The table lists the ionisation energy, mean nearest-neighbour distance, band gap and surface energy of 11 films with (11-20) faces that contain phosphorus, calculated with PBEsol in GPAW 26.7.0.

| crystal | crystal structure | film | ionisation energy (eV) | mean nearest-neighbour distance (Å) | band gap (eV) | surface energy (J/m²) |
|---|---|---|---|---|---|---|
| BeGeAsP(11-20) | R3m | 7.5 Å | 5.114 | 2.22 | 0.26 | 0.89 |
| Cd2PCl(11-20) | R3m | 4.3 Å | 5.742 | 2.45 | 2.00 | 0.20 |
| Al2AsP(11-20) | P3m1 | 15.7 Å | 5.430 | 2.38 | 1.50 | 0.79 |
| Al2InP3(11-20) | P3m1 | 5.9 Å | 5.549 | 2.37 | 0.51 | 0.90 |
| In3As2P(11-20) | P3m1 | 4.3 Å | 5.197 | 2.54 | 1.56 | 0.49 |
| InBP2(11-20) | R3m | 3.6 Å | 5.403 | 2.04 | 1.16 | 0.26 |
| Al3AsPN(11-20) | P3m1 | 5.5 Å | 5.243 | 2.12 | 0.59 | 0.66 |
| NaLi5P2(11-20) | P3m1 | 4.3 Å | 2.837 | 2.47 | 0.64 | 0.54 |
| In2BiP(11-20) | R3m | 8.8 Å | 4.548 | 2.63 | 0.65 | 0.34 |
| In2SbP(11-20) | P3m1 | 4.4 Å | 5.258 | 2.56 | 1.56 | 0.38 |
| ZnSiP2(11-20) | R3m | 3.8 Å | 5.865 | 2.20 | 1.51 | 0.58 |

Crystals with a larger band gap tend to have a lower surface energy. An exception is Al2AsP(11-20): its band gap is larger than that of NaLi5P2(11-20) (1.50 eV against 0.64 eV), yet its surface energy is higher (0.79 J/m² against 0.54 J/m²). Another exception concerns In3As2P(11-20) and InBP2(11-20). Although In3As2P(11-20) has a larger band gap than InBP2(11-20) (1.56 eV against 1.16 eV), its surface energy is higher: 0.49 J/m² against 0.26 J/m².